# Band gap and ionisation energy of sheets that contain bismuth

The table lists the band gap and ionisation energy of 12 sheets that contain bismuth. All values were calculated with PBE0@PBE in GPAW. PBE+D3(BJ) was used for the preceding structure relaxation.

\begin{tabular}{lrrr}
\hline
crystal & form & band gap (eV) & ionisation energy (eV) \\
\hline
BiI3 & 2 layers & 3.844 & 7.26 \\
BiSbBr6 & 3 layers & 3.838 & 7.54 \\
BiSbI6 & single layer & 3.606 & 6.99 \\
Bi4Se3S3 & single layer & 2.175 & 6.83 \\
Bi2Te2Se & single layer & 1.957 & 6.00 \\
BiSbTe2S & single layer & 1.772 & 5.64 \\
Bi2TeSe2 & 3 layers & 1.603 & 6.03 \\
BiSb3Te4Se2 & single layer & 1.602 & 5.47 \\
BiSbTeSe2 & turned 180°, Se over Sb & 1.511 & 5.73 \\
Bi2Se3 & 2 layers & 1.351 & 6.05 \\
Bi2Te2S & 2 layers & 1.342 & 5.53 \\
Bi5SbTe9 & 2 layers & 1.320 & 5.30 \\
\hline
\end{tabular}

The band gap is largest for BiI3, with 3.844 eV. It is smallest for Bi5SbTe9, with 1.320 eV. In this table, the ionisation energy tends to be higher where the band gap is larger. Compare BiSbTe2S with Bi2Se3. The band gap of BiSbTe2S is larger, at 1.772 eV versus 1.351 eV. Its ionisation energy, at 5.64 eV versus 6.05 eV, is lower all the same. Averaged over the 7 crystals that contain tellurium, the band gap is 1.587 eV. Averaged over all others, it is 2.963 eV.